## Density and volume per atom computed for crystals of space group I4/mmm that contain oxygen

For 11 crystals of space group I4/mmm that contain oxygen, the table gives the density and volume per atom as calculated in UPET 0.3.1 at the PET-OMat-S level. Not all of these crystals are necessarily possible to make, and calculations of this kind cannot decide this. Some exist only on paper.

```json
[
  {"crystal": "SiO2", "density (g/cm³)": 1.87, "volume per atom (Å³)": 17.823},
  {"crystal": "NaAgO", "density (g/cm³)": 4.56, "volume per atom (Å³)": 17.835},
  {"crystal": "Li3Co4O4F3", "density (g/cm³)": 4.76, "volume per atom (Å³)": 9.409},
  {"crystal": "Sr2MnO4", "density (g/cm³)": 5.22, "volume per atom (Å³)": 13.375},
  {"crystal": "CrW2MoO12", "density (g/cm³)": 5.26, "volume per atom (Å³)": 13.965},
  {"crystal": "Sr3Mo2O7", "density (g/cm³)": 5.47, "volume per atom (Å³)": 14.342},
  {"crystal": "Sr2RuO4", "density (g/cm³)": 5.77, "volume per atom (Å³)": 13.992},
  {"crystal": "Fe2NiO3", "density (g/cm³)": 5.91, "volume per atom (Å³)": 10.229},
  {"crystal": "CrReW2O12", "density (g/cm³)": 5.95, "volume per atom (Å³)": 13.922},
  {"crystal": "Ba2La2CdO6", "density (g/cm³)": 5.95, "volume per atom (Å³)": 19.307},
  {"crystal": "Ba2SnO4", "density (g/cm³)": 6.34, "volume per atom (Å³)": 17.114}
]
```

Of all entries, Ba2La2CdO6 has the largest volume per atom (19.307 Å³) and Li3Co4O4F3 the smallest volume per atom (9.409 Å³). No clear trend links the density to the volume per atom across these crystals. Mean atomic mass in u divided by volume per atom in Å³, times 1.6605, gives the density in g/cm³. The density hardly separates Fe2NiO3 (5.91 g/cm³) from Ba2La2CdO6 (5.95 g/cm³). Their volumes per atom, 10.229 Å³ and 19.307 Å³, are clearly apart.